### Crystals of space group Cmmm that contain oxygen: volume per atom, lattice parameter c, transverse speed of sound and longitudinal speed of sound

Calculations with r2SCAN+rVV10 in the unnamed code gave the volume per atom, lattice parameter c, transverse speed of sound and longitudinal speed of sound of the 6 crystals of space group Cmmm that contain oxygen in this table.

```
crystal    volume per atom (Å³)  c (Å)  transverse speed of sound (km/s)  longitudinal speed of sound (km/s)
SrCaZr2O6                  13.5  4.155                               4.4                                7.66
WMo2O9                     14.8  3.788                               4.9                                8.34
ZrSi3O8                     9.0  5.714                               5.9                               10.30
CaZr2PbO6                  13.6  4.164                               3.8                                6.68
ZrGe3O8                    10.1  5.968                               4.6                                8.29
W2MoO9                     14.8  3.790                               4.6                                7.84
```

As a tendency, the longitudinal speed of sound is higher where the transverse speed of sound is higher. Of these, ZrSi3O8 has the highest longitudinal speed of sound (10.30 km/s) and CaZr2PbO6 the lowest longitudinal speed of sound (6.68 km/s).